## Lattice parameter b, mean nearest-neighbour distance and Poisson's ratio of crystals of space group P-1

Here we look at 17 crystals of space group P-1. Their lattice parameter b, mean nearest-neighbour distance and Poisson's ratio were calculated with SevenNet-l3i5 in SevenNet 0.13.0 and are given in the table.

| crystal | b (Å) | mean nearest-neighbour distance (Å) | Poisson's ratio |
|---|---|---|---|
| La2FeSiO6 | 5.4180 | 1.9646 | 0.3889 |
| La2MnSiO6 | 5.4940 | 1.9761 | 0.3715 |
| Zr7P4O8 | 6.8899 | 2.2121 | 0.3329 |
| HfTi2VO8 | 5.5659 | 1.9663 | 0.3146 |
| V2ZnP4O14 | 6.9810 | 1.5969 | 0.3054 |
| Gd4Lu3ScO12 | 5.8761 | 2.1869 | 0.2999 |
| Gd4LuSc3O12 | 5.8156 | 2.1492 | 0.2993 |
| Sr3Cu2PbO6 | 7.1304 | 2.1538 | 0.2969 |
| ScTaO4 | 5.1374 | 1.9927 | 0.2949 |
| HfGeSn2O8 | 5.6939 | 1.9916 | 0.2893 |
| Hf2SiSnO8 | 5.5569 | 1.9222 | 0.2857 |
| YSc2In2N5 | 6.6549 | 2.2895 | 0.2795 |
| Zr4TaNbW2C8 | 6.4537 | 2.2510 | 0.2758 |
| NaSb3H2O9 | 8.0108 | 1.6732 | 0.2726 |
| HfTiTa4Nb2C8 | 6.3569 | 2.2188 | 0.2613 |
| TaV3B4 | 5.3733 | 2.0268 | 0.2567 |
| Li2BiAsF12 | 5.4969 | 1.9192 | 0.1825 |

The Poisson's ratio spans from 0.1825 for Li2BiAsF12 to 0.3889 for La2FeSiO6. We see no clear link between the Poisson's ratio and the mean nearest-neighbour distance among these crystals.